Set: 10 crystals of space group P3m1. Quantities: band gaps. Source: rSCAN calculations in GPAW. Relaxation of the structures preceded these runs and used PBE+D3(BJ). The mean atomic mass was not computed in these runs. It is set by the composition.

| crystal | band gap (eV) | mean atomic mass (u) |
|---|---|---|
| Ga4SeS3 | 1.70 | 56.76 |
| Al4Se3S | 1.45 | 47.11 |
| Ga4Se3S | 1.38 | 68.48 |
| W2Se3S | 0.91 | 106.11 |
| In4Se3S | 0.89 | 91.03 |
| TiSn2Se3S3 | 0.43 | 68.71 |
| PtPBr | 0.18 | 101.99 |
| GeSeS | 0.17 | 61.22 |
| SnTeSe | 0.00 | 108.43 |
| HfSbCl | 0.00 | 111.90 |

Al4Se3S 1.45 eV, Ga4Se3S 1.38 eV, In4Se3S 0.89 eV. Here one element moves down its group, and the band gap falls each time. A higher mean atomic mass usually goes with a smaller band gap in this table. The trend fails for W2Se3S against GeSeS. Mean atomic mass: 106.11 u and 61.22 u. Band gap: 0.91 eV and 0.17 eV. The band gap of W2Se3S is larger despite the higher mean atomic mass. Mean atomic mass: 68.48 u for Ga4Se3S, 68.71 u for TiSn2Se3S3. Band gap: 1.38 eV and 0.43 eV. Close in the first, clearly apart in the second.